## Values of density and shear modulus in crystals of the CsCl type

The density and shear modulus of 9 crystals of the CsCl type are given in the table. All of them were obtained from calculations with MEAM in LAMMPS.

| crystal | density (g/cm³) | shear modulus (GPa) |
|---|---|---|
| AlPt | 13.144 | 68 |
| MnCo | 8.305 | 32 |
| ZrAg | 8.197 | 30 |
| FeCo | 8.159 | 83 |
| TiCo | 7.113 | 111 |
| AlCo | 6.105 | 111 |
| AlNi | 5.974 | 72 |
| YMg | 3.532 | 22 |
| LiMg | 1.312 | 14 |

The density is almost identical for ZrAg and FeCo, at 8.197 g/cm³ and 8.159 g/cm³. Their shear modulus is not: 30 GPa for ZrAg and 83 GPa for FeCo. In this table the density and the shear modulus show no clear relation to each other. The 4 crystals that contain cobalt have a mean shear modulus of 84 GPa, the others one of 41 GPa.